This exercise uses 8 crystals that contain sulfur. Their effective electron mass and band gap come from calculations with LDA in CP2K 2026.2. Structure relaxation was done earlier, with PBEsol.

```json
[
  {"crystal": "Mg6Te2SeS3 (P3m1)", "electron mass (mₑ)": 0.20, "band gap (eV)": 1.1},
  {"crystal": "CaMoS4 (I4_1/a)", "electron mass (mₑ)": 0.80, "band gap (eV)": 0.4},
  {"crystal": "Sn4Se3S5 (Cm)", "electron mass (mₑ)": 0.35, "band gap (eV)": 0.4},
  {"crystal": "Cs4P2S5 (Cm)", "electron mass (mₑ)": 0.97, "band gap (eV)": 1.9},
  {"crystal": "Rb2CdSeSO6 (R-3m)", "electron mass (mₑ)": 0.64, "band gap (eV)": 3.2},
  {"crystal": "LaCu3S3 (R-3)", "electron mass (mₑ)": 0.58, "band gap (eV)": 1.0},
  {"crystal": "Cu2BiSbS4 (Pmn2_1)", "electron mass (mₑ)": 0.58, "band gap (eV)": 0.5},
  {"crystal": "CsHSO4 (P2_1/c)", "electron mass (mₑ)": 0.51, "band gap (eV)": 5.4}
]
```

Cs4P2S5 has the largest effective electron mass in the table, 0.97 mₑ. The smallest effective electron mass belongs to Mg6Te2SeS3, with 0.20 mₑ. The effective electron mass and the band gap show no clear relation in this table. The mean effective electron mass is 0.40 mₑ for the 3 crystals that contain selenium. For the others it is 0.69 mₑ.